The following data cover 13 point defects in crystals that contain gallium. Their density of states near the Fermi level, change in volume per atom and distance to the site's neighbours were calculated with PBE, using VASP 6.6.1.

| crystal | crystal structure | defect | DOS within 0.4 eV of the Fermi level (states/eV per atom) | change in volume (%) | mean distance to neighbours (Å) |
|---|---|---|---|---|---|
| GaRu3 | P6_3/mmc | Sn-doped, cell of 24 atoms | 1.34 | 1.80 | 2.7727 |
| GaMo3 | Pm-3n | 12.5% Zn | 0.46 | 0.01 | 2.7715 |
| Ta3Nb3Ga4 | Amm2 | 25% Sn | 0.40 | 4.62 | 2.8151 |
| La3GaBr3 | Pm-3m | S-doped, cell of 28 atoms | 0.34 | -0.73 | 2.8953 |
| GaAu | Pnma | 25% Pt | 0.26 | -3.43 | 2.8040 |
| AlGaAsN | R3m | Pb-doped, cell of 28 atoms | 0.23 | 1.25 | 2.6479 |
| GaCuS2 | Cm | 25% Mg, −1% biaxial strain in the (10-10) plane | 0.19 | 4.11 | 2.4400 |
| AlGa3Bi2As2 | Pm | 16.7% Si | 0.18 | 0.32 | 2.6294 |
| AlGa3As2N2 | P3m1 | Mg-doped, cell of 32 atoms | 0.16 | -0.15 | 2.0005 |
| Ga2In2SbAs3 | R3m | 25% Sn | 0.14 | 4.48 | 2.7666 |
| GaInBAs3 | P3m1 | Sn-doped, cell of 24 atoms | 0.12 | 0.97 | 2.4912 |
| Al5GaAs2N4 | P3m1 | Si-doped, cell of 48 atoms | 0.11 | 3.47 | 2.2841 |
| Al3GaPN3 | P3m1 | In-doped, cell of 32 atoms | 0.09 | 1.74 | 2.1718 |

Of the crystals listed, Sn-doped GaRu3 has the highest density of states near the Fermi level (1.34 states/eV per atom) and In-doped Al3GaPN3 the lowest density of states near the Fermi level (0.09 states/eV per atom). Where the density of states near the Fermi level is higher, the distance to the site's neighbours is generally larger too. Sn-doped GaRu3 is an exception: its density of states near the Fermi level is higher than that of S-doped La3GaBr3 (1.34 states/eV per atom against 0.34 states/eV per atom), yet its distance to the site's neighbours is smaller (2.7727 Å against 2.8953 Å).